# Table of minimum direct gaps for crystals that contain oxygen

For 10 crystals that contain oxygen, the table gives the minimum direct gaps as calculated with TPSS using VASP. Before these calculations, the structures had been relaxed with PBE. Unlike the other columns, the mean atomic mass follows directly from the formula.

```
crystal          minimum direct gap (eV)  mean atomic mass (u)
Al2O3 (R-3c)                        5.98                 20.39
SiO2 (C2/c)                         5.97                 20.03
SiGeO4 (C222_1)                     4.52                 27.45
SnSiO4 (F-43m)                      3.03                 35.13
Ta2O5 (Cmmm)                        2.84                 63.13
LiSbO2 (Pmma)                       2.23                 40.17
GaInO3 (R32)                        1.65                 46.51
MoTe2O9 (Cmmm)                      1.45                 41.26
SrCaPt3O8 (R3m)                     1.07                 64.69
W2MoO9 (Cmmm)                       0.97                 50.64
```

The mean atomic mass mostly falls as the minimum direct gap rises across the table. Ta2O5 runs against this: its minimum direct gap is larger than that of MoTe2O9 (2.84 eV against 1.45 eV), yet its mean atomic mass is higher (63.13 u against 41.26 u).